The table below lists the surface energy and mean nearest-neighbour distance of 11 films with (11-20) faces. All values were calculated with MACE-MPA-0 in MACE 0.3.16.

| crystal | crystal structure | film | surface energy (J/m²) | mean nearest-neighbour distance (Å) |
|---|---|---|---|---|
| InBP2(11-20) | R3m | 3.7 Å | 0.171 | 2.045 |
| MgZnCdTe3(11-20) | P3m1 | 6.8 Å | 0.220 | 2.720 |
| ZrHgS3(11-20) | R-3c | 9.9 Å | 0.286 | 2.432 |
| Ga3AsP2(11-20) | P3m1 | 5.9 Å | 0.676 | 2.360 |
| MgTiNi2Bi2(11-20) | R3m | 6.4 Å | 0.822 | 2.539 |
| ZnSiN2(11-20) | P3m1 | 9.1 Å | 0.947 | 1.776 |
| ScInO3(11-20) | R3c | 8.2 Å | 1.311 | 2.070 |
| TaNbP2(11-20) | P-6m2 | 6.6 Å | 2.054 | 2.485 |
| FeCo(11-20) | WC type | 5.0 Å | 2.269 | 2.416 |
| Sc3AlN4(11-20) | R-3m | 7.8 Å | 2.486 | 2.080 |
| Re(11-20) | hcp | 9.7 Å | 3.283 | 2.571 |

Sorting the table by surface energy does not bring the mean nearest-neighbour distance into any recognizable order. Looking at the mean nearest-neighbour distance column, the largest value is 2.720 Å for MgZnCdTe3(11-20) and the smallest is 1.776 Å for ZnSiN2(11-20).